Calculation setup: optB88-vdW, code SIESTA. The table gives mean nearest-neighbour distance and density for 10 crystals of space group Pm. Unlike the other columns, mean atomic mass follows from the formula and was not calculated.

\begin{tabular}{lrrr}
\hline
crystal & mean atomic mass (u) & mean nearest-neighbour distance (Å) & density (g/cm³) \\
\hline
Si4GeSnC2 & 40.96 & 2.007 & 4.0 \\
ZrTiS6 & 41.43 & 2.333 & 3.4 \\
Si3Pb3N8 & 58.42 & 1.896 & 6.8 \\
Ni3IrSi3Ge & 65.65 & 2.352 & 8.1 \\
Ni3PtSi2Ge2 & 71.57 & 2.359 & 8.4 \\
Pd3IrSi3Ge & 83.55 & 2.454 & 8.9 \\
NiIr3Si3Ge & 99.03 & 2.427 & 11.2 \\
NiPt3Si3Ge & 100.10 & 2.437 & 10.9 \\
Pt3IrSi3Ge & 116.79 & 2.444 & 12.2 \\
MgCdHg2Te3S & 119.09 & 2.673 & 6.1 \\
\hline
\end{tabular}

Crystals with a larger mean nearest-neighbour distance tend to have a higher mean atomic mass as well, though not without exceptions. Pd3IrSi3Ge goes against this: its mean nearest-neighbour distance is larger than that of NiPt3Si3Ge (2.454 Å against 2.437 Å), yet its mean atomic mass is lower (83.55 u against 100.10 u). Pd3IrSi3Ge and Pt3IrSi3Ge have nearly the same mean nearest-neighbour distance (2.454 Å and 2.444 Å) but clearly different mean atomic mass (83.55 u and 116.79 u).